For 11 crystals of three elements, the table reports Fermi velocity and density of states near the Fermi level as obtained from calculations with AM05. These calculations were carried out in VASP. The geometries used here come from an earlier relaxation with PBEsol. The column of mean atomic masses is derived from the formulas, not from the calculations.

| crystal | mean Fermi velocity (×10⁵ m/s) | mean atomic mass (u) | DOS within 0.2 eV of the Fermi level (states/eV per atom) |
|---|---|---|---|
| TaNbB2 (Amm2) | 5.941 | 73.9 | 0.2 |
| W2SiGe (P-6m2) | 4.658 | 117.1 | 0.3 |
| MnNi2Si (Heusler) | 3.901 | 50.1 | 0.7 |
| ZnRuP2 (R3m) | 3.856 | 57.1 | 0.7 |
| TiAl2Cu (P4/mmm) | 3.751 | 41.3 | 0.6 |
| CrFeTe2 (P-3m1) | 3.742 | 90.8 | 0.5 |
| CdSiP2 (R3m) | 3.616 | 50.6 | 0.3 |
| Ti2AlMo (Heusler) | 3.163 | 54.7 | 0.7 |
| TaAg2W (Imm2) | 2.690 | 145.1 | 1.0 |
| ScVCd (I4mm) | 2.517 | 69.4 | 0.8 |
| TiVCd (I4mm) | 2.482 | 70.4 | 1.0 |

The Fermi velocity ranges from 2.482 ×10⁵ m/s for TiVCd to 5.941 ×10⁵ m/s for TaNbB2. The data show a tendency for the Fermi velocity and the density of states near the Fermi level to move in opposite directions. A crystal with a higher Fermi velocity mostly has a lower density of states near the Fermi level. A counterexample is found in MnNi2Si and CdSiP2. With 3.901 ×10⁵ m/s against 3.616 ×10⁵ m/s, MnNi2Si has the higher Fermi velocity. With 0.7 states/eV per atom against 0.3 states/eV per atom, its density of states near the Fermi level is still higher than that of CdSiP2. The comparison of ZnRuP2 with CrFeTe2 gives a further counterexample. Although ZnRuP2 has a higher Fermi velocity than CrFeTe2 (3.856 ×10⁵ m/s against 3.742 ×10⁵ m/s), its density of states near the Fermi level is higher (0.7 states/eV per atom against 0.5 states/eV per atom). A mean Fermi velocity of 2.872 ×10⁵ m/s is found for the 3 crystals that contain cadmium. The other crystals give a mean of 3.963 ×10⁵ m/s.